### Ionisation energy and surface energy relative to the bulk and H2 for a set of films that contain germanium

We calculated the ionisation energy and surface energy relative to the bulk and H2 of 8 films that contain germanium with PBE, using SIESTA. The results are given in the table.

<table>
<tr><th>crystal</th><th>crystal structure</th><th>film</th><th>ionisation energy (eV)</th><th>surface energy against bulk and H2 (J/m²)</th></tr>
<tr><td>Ge4Sn(100)</td><td>C2/m</td><td>18.2 Å, H-capped</td><td>4.3</td><td>0.29</td></tr>
<tr><td>SiGe3Sn2(010)</td><td>Cm</td><td>4.3 Å, H-capped</td><td>4.9</td><td>0.23</td></tr>
<tr><td>SiGe2Sn(11-20)</td><td>R3m</td><td>4.2 Å, H-capped</td><td>4.9</td><td>0.14</td></tr>
<tr><td>Si2Ge3Sn(100)</td><td>I-4m2</td><td>8.1 Å, H-capped</td><td>4.4</td><td>0.15</td></tr>
<tr><td>SiGe(100)</td><td>Pmna</td><td>7.9 Å, H-capped</td><td>4.6</td><td>0.12</td></tr>
<tr><td>Si3GeSn2(010)</td><td>Cm</td><td>4.1 Å, H-capped</td><td>5.0</td><td>0.12</td></tr>
<tr><td>SiGe3(11-20)</td><td>R3m</td><td>6.0 Å, H-capped</td><td>4.6</td><td>0.18</td></tr>
<tr><td>Si2GeSn(11-20)</td><td>R3m</td><td>4.1 Å, H-capped</td><td>5.0</td><td>0.07</td></tr>
</table>

In general, a higher ionisation energy goes with a lower surface energy relative to the bulk and H2, with some exceptions. For SiGe3Sn2(010) and Si2Ge3Sn(100) the order is not as expected. SiGe3Sn2(010) has a higher ionisation energy (4.9 eV against 4.4 eV) and a higher surface energy relative to the bulk and H2 (0.23 J/m² against 0.15 J/m²).